### Calculated outward shift of the neighbours, gap between filled and empty levels and maximum shift of a host atom for point defects in crystals that contain niobium

Here we report the outward shift of the neighbours, gap between filled and empty levels and maximum shift of a host atom for 6 point defects in crystals that contain niobium, all calculated with PBE using GPAW.

```
crystal     crystal structure                                             defect  mean outward shift of neighbours (Å)  gap between filled and empty levels (eV)  max. shift of a host atom (Å)
Rb3NbO8                 I-42m          O vacancy (5-fold site), cell of 23 atoms                                  -0.6                                     2.733                           0.63
Ta3NbO10                 Amm2          O vacancy (site 1 of 6), cell of 27 atoms                                  -0.2                                     0.715                           0.19
TaNbP2                   Imm2                       Ta vacancy, cell of 35 atoms                                   0.0                                     0.000                           0.07
NbP                    I4_1md                       Nb vacancy, cell of 35 atoms                                   0.0                                     0.000                           0.06
Ta2Nb4AsP5                 Cm  Nb-on-Ta antisite (site 2 of 2), cell of 36 atoms                                   0.0                                     0.025                           0.01
TaNbP4                     Cm                Nb-on-Ta antisite, cell of 36 atoms                                   0.0                                     0.000                           0.00
```

In most cases, a crystal whose gap between filled and empty levels is larger has a smaller outward shift of the neighbours.